## Calculated gap between filled and empty levels and substitution energy of lead-doped crystals

For 11 lead-doped crystals, the gap between filled and empty levels and substitution energy below were calculated with PBE using Quantum ESPRESSO.

```
crystal     crystal structure                      defect  gap between filled and empty levels (eV)  substitution energy (eV)
GaAlSb2                 P-4m2  Pb-doped, cell of 32 atoms                                      0.00                       1.1
ScNiSb           half-Heusler  Pb-doped, cell of 24 atoms                                      0.00                       1.5
InAgS2                  I-42d  Pb-doped, cell of 32 atoms                                      0.00                       0.6
Al2PN                    P3m1  Pb-doped, cell of 36 atoms                                      0.00                       1.9
La2AgIrSb2                R3m  Pb-doped, cell of 24 atoms                                      0.00                       1.6
Al3GaO6                   R-3  Pb-doped, cell of 40 atoms                                      0.04                       4.9
Al2O3                    R-3c  Pb-doped, cell of 40 atoms                                      0.12                       8.3
Sc2CdS4                   I-4  Pb-doped, cell of 35 atoms                                      0.13                       4.1
AlBO3                    R-3c  Pb-doped, cell of 40 atoms                                      0.16                       6.9
LiNbO3                    R-3  Pb-doped, cell of 40 atoms                                      0.20                       4.0
BaCaTi2O6                Pmm2  Pb-doped, cell of 40 atoms                                      2.11                       4.0
```

Where the gap between filled and empty levels is larger, the substitution energy is mostly higher as well. The tendency fails for Pb-doped BaCaTi2O6 compared with Pb-doped Al2O3: gap between filled and empty levels 2.11 eV against 0.12 eV, yet substitution energy 4.0 eV against 8.3 eV, so its substitution energy is lower despite its larger gap between filled and empty levels. The energies given are for neutral defects, taking the pure elements as the source and sink of exchanged atoms.